We ran PBE calculations in GPAW for 6 crystals of space group I-42d that contain tin. The table shows the resulting lattice parameter a and formation energy. Mean atomic masses were not calculated. They were taken from the formulas.

| crystal | a (Å) | formation energy (eV/atom) | mean atomic mass (u) |
|---|---|---|---|
| SnO2 | 5.8246 | -1.31 | 50.24 |
| Si3Sn | 7.2321 | 0.34 | 50.74 |
| SiGe2Sn | 5.9071 | 0.04 | 73.01 |
| GeSnN2 | 5.5811 | 0.38 | 54.84 |
| Ge2SnN4 | 7.0914 | 0.18 | 45.71 |
| ZnSnSb2 | 6.3687 | -0.06 | 106.90 |

The lattice parameter a ranges from 5.5811 Å for GeSnN2 to 7.2321 Å for Si3Sn. The table shows no clear link between lattice parameter a and mean atomic mass.